The table below lists the electron affinity, minimum direct gap and ionisation energy of 12 films with (010) faces that contain germanium, all calculated with PBEsol in GPAW 26.7.0.

| crystal | crystal structure | film | electron affinity (eV) | minimum direct gap (eV) | ionisation energy (eV) |
|---|---|---|---|---|---|
| HfGeN2O(010) | Cc | 12.3 Å | 2.970 | 1.91 | 4.879 |
| Ge2SeS(010) | Cm | 3.8 Å | 3.976 | 1.43 | 4.959 |
| SiGe(010) | Imm2 | 7.9 Å, H-capped | 3.494 | 1.04 | 4.531 |
| SiGe5(010) | Imm2 | 12.0 Å, H-capped | 3.643 | 0.88 | 4.355 |
| Si6GeC(010) | Cm | 3.7 Å | 4.411 | 0.85 | 5.106 |
| Ge5Te3S2(010) | Cm | 8.0 Å | 4.111 | 0.77 | 4.808 |
| Si2Ge(010) | Imma | 11.7 Å, H-capped | 3.663 | 0.77 | 4.430 |
| Ge4TeSeS2(010) | Cm | 9.9 Å | 4.152 | 0.74 | 4.785 |
| Ge4Te2SeS(010) | Cm | 10.0 Å | 4.171 | 0.71 | 4.760 |
| GeSnTeSe(010) | R3m | 6.3 Å | 4.229 | 0.56 | 4.540 |
| Ge3Sn2Te3S2(010) | Cm | 6.2 Å | 4.207 | 0.46 | 4.527 |
| Si3GeF(010) | – | 13 Å, H-capped, F at the surface | 6.437 | 0.45 | 6.807 |

Of all the crystals in the table, Si3GeF(010) has the largest electron affinity, at 6.437 eV, and HfGeN2O(010) the smallest electron affinity, at 2.970 eV. As a rule, though not without exceptions, the crystals whose minimum direct gap is larger have a smaller electron affinity. Look at Si6GeC(010) and Ge4TeSeS2(010) to see that the rule is not strict: Si6GeC(010) has a larger minimum direct gap (0.85 eV against 0.74 eV), but a larger electron affinity (4.411 eV against 4.152 eV).